Below are shear modulus and volume per atom of 9 crystals that contain selenium. All values come from PBE+D3(BJ) calculations in the unnamed plane-wave code.

\begin{tabular}{lrrr}
\hline
crystal & structure & shear modulus (GPa) & volume per atom (Å³) \\
\hline
Al2GaInTeSe3 & Cm & 16 & 27.101 \\
HfSnSe4 & P2/m & 18 & 25.206 \\
RuSe2 & P6\_3/mmc & 18 & 19.609 \\
HfSe2 & P6\_3/mmc & 19 & 24.264 \\
P4SeS5 & Cm & 23 & 19.097 \\
FeSe2 & P6\_3/mmc & 24 & 18.213 \\
BiSbSe3 & C2/m & 25 & 27.260 \\
ZrSe2 & CdI2 type & 26 & 24.334 \\
ZrHf2Se2S4 & Cm & 27 & 22.629 \\
\hline
\end{tabular}

No clear link between the volume per atom and the shear modulus appears here. Al2GaInTeSe3 and BiSbSe3 have nearly the same volume per atom (27.101 Å³ and 27.260 Å³) but clearly different shear modulus (16 GPa and 25 GPa). Of the crystals listed, ZrHf2Se2S4 has the highest shear modulus (27 GPa) and Al2GaInTeSe3 the lowest shear modulus (16 GPa).